Table of change in volume per atom and distance to the site's neighbours for point defects in crystals that contain nitrogen

This table contains 8 point defects in crystals that contain nitrogen. For each, the change in volume per atom and distance to the site's neighbours were calculated with SevenNet-l3i5 in SevenNet.

```
crystal    crystal structure                                           defect  change in volume (%)  mean distance to neighbours (Å)
La3InN                P4/mmm  25% Bi, −1.2% biaxial strain in the (001) plane                  0.29                             3.64
Ca3SbN                 Pm-3m                       Se-doped, cell of 35 atoms                 -0.33                             3.45
Zr3CN                    R3c                        O-doped, cell of 30 atoms                 -0.75                             2.32
Zr3InN2             P6_3/mmc                        C-doped, cell of 36 atoms                  0.44                             2.31
Ta6CN2                 P-31m                        F-doped, cell of 27 atoms                  1.11                             2.29
In2AsN                  P3m1                        C-doped, cell of 36 atoms                 -0.22                             2.25
Y3Sc2AlN6               P3m1                       Ti-doped, cell of 36 atoms                 -0.95                             2.22
Ge3N4                 P6_3/m                                          6.25% O                  1.58                             1.96
```

Within this table, knowing the change in volume per atom of a crystal does not indicate its distance to the site's neighbours.